### Values of Young's modulus and elastic constant C33 for crystals that contain titanium

Below are 9 crystals that contain titanium with their Young's modulus and elastic constant C33. All values were calculated with PET-MAD-S 1.6 using UPET 0.3.1.

```
crystal              Young's modulus (GPa)  C33 (GPa)
Ti2Al3C4 (P6_3/mmc)                    340        305
TiNbAl5Cu (P4/mmm)                     207        211
HfTi2MoN4 (P3m1)                       431        557
ZrTi2Ta2N5 (R3m)                       309        378
Zr2Ti2NbWN6 (P3m1)                     244        338
Ti3W2Si3 (P6_3/mcm)                    261        403
Ti3AlGe2 (P6_3/mmc)                    105        153
MgZr2Ti (P4/mmm)                        67        103
TiNb2Si2 (P4/mbm)                      271        289
```

At 557 GPa, the elastic constant C33 of HfTi2MoN4 is the highest elastic constant C33 here. The lowest elastic constant C33 is that of MgZr2Ti, at 103 GPa. On the whole, a higher Young's modulus goes along with a higher elastic constant C33 in this table.

Ti2Al3C4 doesn't follow this tendency: its Young's modulus is higher than that of Ti3W2Si3 (340 GPa against 261 GPa), yet its elastic constant C33 is lower (305 GPa against 403 GPa). On average, the elastic constant C33 is 424 GPa for the 3 crystals that contain nitrogen and 244 GPa for the rest.